For 11 point defects in crystals that contain nitrogen, the gap between filled and empty levels, defect formation energy and maximum shift of a host atom were calculated with rev-vdW-DF2 using VASP and are given below.

```
crystal   crystal structure                                     defect  gap between filled and empty levels (eV)  defect formation energy (eV)  max. shift of a host atom (Å)
ReNCl4                   I4                N vacancy, cell of 23 atoms                                     0.000                          0.12                            0.5
Al2PN                   R3m                P vacancy, cell of 51 atoms                                     0.000                          1.25                            0.4
H6C6Br3N             P2_1/m  H vacancy (site 3 of 5), cell of 31 atoms                                     1.304                          2.79                            0.1
AlB2N3                   Cm         Al-on-B antisite, cell of 36 atoms                                     3.120                          1.08                            0.3
AlB3N4                   Pm  N vacancy (site 1 of 4), cell of 31 atoms                                     0.269                          6.58                            0.4
AgNO2                  Imm2                N vacancy, cell of 31 atoms                                     0.095                          1.25                            1.0
Al2GaBN4                 Pm               Ga vacancy, cell of 31 atoms                                     0.000                          6.32                            0.1
BN                     Fmm2          Li interstitial, cell of 25 atoms                                     0.000                          1.68                            0.3
ScB7N8                   Cm  N vacancy (site 4 of 8), cell of 47 atoms                                     0.527                          5.99                            0.9
MnC2S2N2                P-1          N-on-C antisite, cell of 28 atoms                                     0.486                          0.00                            0.5
AlBN2                    Cm           O interstitial, cell of 33 atoms                                     2.187                         −0.06                            0.7
```

The defect formation energy shows no clear dependence on the gap between filled and empty levels among these crystals.

Defect energies are stated for neutral defects, with atoms exchanged with the pure elements.